## Films with (10-11) faces: calculated mean nearest-neighbour distance and electron affinity

Here are the mean nearest-neighbour distance and electron affinity I calculated for 16 films with (10-11) faces, using PBEsol as implemented in VASP.

| crystal | crystal structure | film | mean nearest-neighbour distance (Å) | electron affinity (eV) |
|---|---|---|---|---|
| AlCoO3(10-11) | R-3 | 7.9 Å | 1.809 | 5.8 |
| Ga2O3(10-11) | R-3c | 8.3 Å | 1.849 | 5.4 |
| GaInO3(10-11) | R-3 | 8.6 Å | 1.923 | 5.3 |
| TiO2(10-11) | P3_121 | 7.8 Å | 1.808 | 4.5 |
| GeSb2Te2Se2(10-11) | R-3m | 10.6 Å | 2.718 | 4.5 |
| AlGaO3(10-11) | R-3 | 12.1 Å | 1.836 | 4.4 |
| SrZn2Sb2(10-11) | P-3m1 | 10.4 Å | 2.763 | 3.9 |
| CaZn2P2(10-11) | P-3m1 | 9.2 Å | 2.452 | 3.9 |
| Al2O3(10-11) | R-3c | 7.9 Å | 1.777 | 3.6 |
| SrCd2As2(10-11) | P-3m1 | 10.2 Å | 2.752 | 3.3 |
| BaCd2Sb2(10-11) | P-3m1 | 7.3 Å | 2.920 | 3.2 |
| BeF2(10-11) | P6_222 | 13.3 Å | 1.518 | 2.8 |
| NaNbO3(10-11) | R-3 | 4.4 Å | 1.928 | 2.6 |
| Li2ZrN2(10-11) | P-3m1 | 7.5 Å | 1.940 | 2.4 |
| Sc2O3(10-11) | R-3c | 4.4 Å | 1.990 | 2.0 |
| Rb2CO3(10-11) | P6_3/mcm | 6.1 Å | 1.761 | 0.8 |

Sorting the table by electron affinity does not bring the mean nearest-neighbour distance into any recognisable order. No crystal in the table has a mean nearest-neighbour distance above that of BaCd2Sb2(10-11), which is 2.920 Å, or below that of BeF2(10-11), which is 1.518 Å.